Calculated maximum atomic spin moment, density of states near the Fermi level and degree of spin polarisation near the Fermi level (method LDA, code Quantum ESPRESSO 7.5) are tabulated for 9 crystals of space group P4/mmm. Geometries were taken from a prior relaxation with r2SCAN. Mean atomic masses are taken from the chemical formula, not calculated.

```json
[
  {"crystal": "MnCoPd6", "mean atomic mass (u)": 94.0, "max. spin moment of an atom (μB)": 3.8, "DOS within 0.2 eV of the Fermi level (states/eV per atom)": 1.314, "degree of spin polarisation (%)": 46.8},
  {"crystal": "Sr2NbFeO6", "mean atomic mass (u)": 42.0, "max. spin moment of an atom (μB)": 2.9, "DOS within 0.2 eV of the Fermi level (states/eV per atom)": 0.283, "degree of spin polarisation (%)": 37.7},
  {"crystal": "MnIn2", "mean atomic mass (u)": 94.9, "max. spin moment of an atom (μB)": 2.8, "DOS within 0.2 eV of the Fermi level (states/eV per atom)": 0.880, "degree of spin polarisation (%)": 27.6},
  {"crystal": "Mn5Al4Ga", "mean atomic mass (u)": 45.2, "max. spin moment of an atom (μB)": 2.0, "DOS within 0.2 eV of the Fermi level (states/eV per atom)": 1.164, "degree of spin polarisation (%)": 65.4},
  {"crystal": "MnGa2", "mean atomic mass (u)": 64.8, "max. spin moment of an atom (μB)": 1.5, "DOS within 0.2 eV of the Fermi level (states/eV per atom)": 0.511, "degree of spin polarisation (%)": 1.9},
  {"crystal": "MnAl2", "mean atomic mass (u)": 36.3, "max. spin moment of an atom (μB)": 1.3, "DOS within 0.2 eV of the Fermi level (states/eV per atom)": 0.684, "degree of spin polarisation (%)": 6.9},
  {"crystal": "Ba2NbRuO6", "mean atomic mass (u)": 56.5, "max. spin moment of an atom (μB)": 0.4, "DOS within 0.2 eV of the Fermi level (states/eV per atom)": 0.418, "degree of spin polarisation (%)": 4.6},
  {"crystal": "Ba2HfRuO6", "mean atomic mass (u)": 65.0, "max. spin moment of an atom (μB)": 0.3, "DOS within 0.2 eV of the Fermi level (states/eV per atom)": 0.462, "degree of spin polarisation (%)": 6.2},
  {"crystal": "Ba2TaRuO6", "mean atomic mass (u)": 65.3, "max. spin moment of an atom (μB)": 0.2, "DOS within 0.2 eV of the Fermi level (states/eV per atom)": 0.435, "degree of spin polarisation (%)": 5.2}
]
```

The degree of spin polarisation near the Fermi level ranges from 1.9 % for MnGa2 to 65.4 % for Mn5Al4Ga. The degree of spin polarisation near the Fermi level follows the maximum atomic spin moment in most cases: a larger maximum atomic spin moment, a higher degree of spin polarisation near the Fermi level.

MnGa2 has a larger maximum atomic spin moment than Ba2HfRuO6, 1.5 μB against 0.3 μB, but a lower degree of spin polarisation near the Fermi level, 1.9 % against 6.2 %. This runs against the trend. Crystals that contain ruthenium, 3 in total, average 5.3 % in degree of spin polarisation near the Fermi level. The remaining crystals average 31.1 %.